# Computed electron affinity, band gap and mean nearest-neighbour distance for a set of films with (101) faces

The electron affinity, band gap and mean nearest-neighbour distance in this table belong to 11 films with (101) faces and result from calculations with PBEsol in the unnamed code.

```
crystal        crystal structure                     film  electron affinity (eV)  band gap (eV)  mean nearest-neighbour distance (Å)
SiO2(101)               P4_12_12                    4.1 Å                   2.769            5.5                               1.6331
LaNbO4(101)               I4_1/a                    9.7 Å                   1.349            4.0                               1.9447
CaMoO4(101)               I4_1/a                    9.5 Å                   2.498            3.7                               1.8622
HfGeO4(101)               I4_1/a                    4.4 Å                   3.530            3.6                               1.7978
Ba3Sc2O6(101)             I4/mmm                    4.0 Å                   1.437            2.8                               2.1532
SrAlGaS4(101)             P4/nbm                    9.2 Å                   3.575            2.4                               2.3111
TeO2(101)               P4_12_12                    8.1 Å                   3.732            2.3                               1.9065
ZrSO(101)                 P4/nmm                    9.3 Å                   4.044            1.3                               2.2616
Zr5Se2O8(101)                  –  15 Å, Se at the surface                   4.694            1.3                               2.1829
NaMgAs(101)               P4/nmm                   11.2 Å                   4.322            0.5                               2.7450
SrB2C2(101)               I4/mcm                    8.9 Å                   3.307            0.3                               1.7322
```

Sort the table by band gap, and the electron affinity mostly decreases along it. TeO2(101) and SrB2C2(101) go against the tendency. The band gap of TeO2(101) is larger (2.3 eV, compared with 0.3 eV), and still its electron affinity is larger: 3.732 eV compared with 3.307 eV. The electron affinity ranges from 1.349 eV for LaNbO4(101) up to 4.694 eV for Zr5Se2O8(101).